### Crystals that contain arsenic: band gap, volume per atom and formation energy

Here we look at 9 crystals that contain arsenic. Their band gap, volume per atom and formation energy were calculated with PW91, using GPAW, and are given in the table. The mean atomic mass column is simply worked out from each formula.

<table>
<tr><th>crystal</th><th>structure</th><th>mean atomic mass (u)</th><th>band gap (eV)</th><th>volume per atom (Å³)</th><th>formation energy (eV/atom)</th></tr>
<tr><td>BAs</td><td>wurtzite</td><td>42.87</td><td>1.17</td><td>13.924</td><td>-0.0144</td></tr>
<tr><td>Al3InAs3P</td><td>Amm2</td><td>56.44</td><td>1.36</td><td>24.109</td><td>-0.4731</td></tr>
<tr><td>LiAsSe2</td><td>Cc</td><td>59.95</td><td>0.64</td><td>22.413</td><td>-0.5751</td></tr>
<tr><td>Al2SbAs</td><td>Pmn2_1</td><td>62.66</td><td>0.97</td><td>26.564</td><td>-0.3494</td></tr>
<tr><td>AlGaSbAs</td><td>R3m</td><td>73.35</td><td>0.27</td><td>26.632</td><td>-0.2987</td></tr>
<tr><td>Ga3SbAs2</td><td>I-4m2</td><td>80.13</td><td>0.00</td><td>25.819</td><td>-0.2705</td></tr>
<tr><td>Al2InSb2As</td><td>I-4m2</td><td>81.20</td><td>0.31</td><td>29.431</td><td>-0.2403</td></tr>
<tr><td>In3As2P</td><td>I-4m2</td><td>87.55</td><td>0.00</td><td>28.259</td><td>-0.2526</td></tr>
<tr><td>In3SbAs2</td><td>I-4m2</td><td>102.68</td><td>0.00</td><td>31.450</td><td>-0.1986</td></tr>
</table>

On average, the band gap is 0.31 eV for the 5 crystals that contain antimony and 0.79 eV for the rest. In general, the mean atomic mass goes down as the band gap goes up, although not in every case. One case that goes against this is Al3InAs3P compared with BAs. With a band gap of 1.36 eV against 1.17 eV, Al3InAs3P has the larger band gap, but its mean atomic mass of 56.44 u is higher than the 42.87 u of BAs.